For 12 crystals of two elements, we calculated the refractive index, maximum zone-centre phonon frequency without LO shift and mean nearest-neighbour distance with r2SCAN+D3(BJ)-ATM, using the unnamed code. The results are collected in the table below.

```
crystal    structure  long-wavelength refractive index  max. phonon at Γ, no LO shift (cm⁻¹)  mean nearest-neighbour distance (Å)
NaCl       rock salt                               1.6                                 182.5                                2.784
MgTe        wurtzite                               2.2                                 269.8                                2.785
HfS2       CdI2 type                               2.7                                 334.1                                2.542
GaP      zinc blende                               3.1                                 364.2                                2.352
GaS           P6_3mc                               2.4                                 365.9                                2.327
Ga2S3             Cc                               2.4                                 407.5                                2.243
AlS           P6_3mc                               2.3                                 503.7                                2.306
BSb      zinc blende                               3.3                                 603.1                                2.265
SnO2            Pbcn                               2.0                                 749.5                                2.031
BP       zinc blende                               3.0                                 825.6                                1.959
BaO2          I4/mmm                               1.8                                 911.0                                1.880
SiO2          P3_221                               1.6                                1160.8                                1.611
```

In most cases, the crystal with the higher maximum zone-centre phonon frequency without LO shift has the smaller mean nearest-neighbour distance. Compare MgTe and NaCl: MgTe has a higher maximum zone-centre phonon frequency without LO shift, 269.8 cm⁻¹ against 182.5 cm⁻¹, and still its mean nearest-neighbour distance of 2.785 Å is larger than the 2.784 Å of NaCl. At the top of the range in mean nearest-neighbour distance sits MgTe with 2.785 Å, and at the bottom SiO2 with 1.611 Å.